# Minimum direct gap and effective electron mass: results for crystals of four elements

This table covers 8 crystals of four elements. Listed are minimum direct gap and effective electron mass, calculated at the SCAN level with VASP. Geometries come from an earlier relaxation with PBE. The mean atomic mass needs no calculation. It is fixed by the formula.

| crystal | mean atomic mass (u) | minimum direct gap (eV) | electron mass (mₑ) |
|---|---|---|---|
| LuScTa2O8 (P2) | 59.15 | 4.5 | 1.8 |
| Mg2HfTiO6 (Pmm2) | 37.10 | 3.5 | 0.5 |
| Si2SnCO8 (C2) | 26.24 | 3.4 | 0.7 |
| Ge4SN4O (Cm) | 39.46 | 2.8 | 0.3 |
| Li2ZnSnS4 (I-4) | 40.78 | 2.5 | 0.4 |
| Li2ZnSnS4 (I-42m) | 40.78 | 2.1 | 0.3 |
| NaZr2BiO6 (Fm-3m) | 51.04 | 1.0 | 0.3 |
| Li2AlAgN2 (Pmn2_1) | 29.46 | 0.7 | 0.4 |

Crystals with a larger effective electron mass mostly have a larger minimum direct gap as well. Compare Li2AlAgN2 and Ge4SN4O: Li2AlAgN2 has the larger effective electron mass (0.4 mₑ, 0.3 mₑ), yet its minimum direct gap of 0.7 eV is smaller than that of Ge4SN4O, 2.8 eV.